The table holds 11 point defects in crystals that contain phosphorus. It lists their density of states near the Fermi level and defect formation energy. Quantum ESPRESSO 7.5 was used to compute these with PBE.

```
crystal    crystal structure                                               defect  DOS within 0.4 eV of the Fermi level (states/eV per atom)  defect formation energy (eV)
Hf2Ti2P3                  R3                     P interstitial, cell of 29 atoms                                                      0.579                         2.804
Ni3Sn2PCl                R3m                         Cl vacancy, cell of 27 atoms                                                      0.547                         1.256
ScRuP                  P-62m                         Ru vacancy, cell of 26 atoms                                                      0.357                         1.248
Ga2SbP                  P3m1                   Ga-on-P antisite, cell of 36 atoms                                                      0.176                         1.196
TiWPC                  P-6m2                          C vacancy, cell of 31 atoms                                                      0.378                         1.022
Sr2AgAuP2              P-6m2                   P-on-Ag antisite, cell of 24 atoms                                                      0.129                         0.782
ZnSnAsP                  R3m                   Zn-on-P antisite, cell of 28 atoms                                                      0.175                         0.760
Ga4AsPN2                P3m1  Ga vacancy (next to 3 As and 1 P), cell of 31 atoms                                                      0.139                         0.744
AlInSbP                  R3m                  Al-on-Sb antisite, cell of 28 atoms                                                      0.330                         0.078
In2PN                    R3m                     H interstitial, cell of 29 atoms                                                      0.102                        -0.507
Al4SbPN2                  Pm                   P-on-Sb antisite, cell of 32 atoms                                                      0.114                        -1.632
```

The P interstitial in Hf2Ti2P3 has the highest defect formation energy in the table, at 2.804 eV. The P-on-Sb antisite in Al4SbPN2 has the lowest, at -1.632 eV. Crystals with a higher density of states near the Fermi level mostly have a higher defect formation energy as well. This is a tendency, not a strict rule. Compare the Al-on-Sb antisite in AlInSbP with the P-on-Ag antisite in Sr2AgAuP2. The density of states near the Fermi level is higher for the Al-on-Sb antisite in AlInSbP, at 0.330 states/eV per atom against 0.129 states/eV per atom. The defect formation energy of the Al-on-Sb antisite in AlInSbP, 0.078 eV, is nevertheless lower than that of the P-on-Ag antisite in Sr2AgAuP2, 0.782 eV. The mean defect formation energy is -0.465 eV for the 3 crystals that contain nitrogen. It is 1.143 eV for the others. Each defect is neutral. Its energy assumes that atoms come from or go to the pure elements.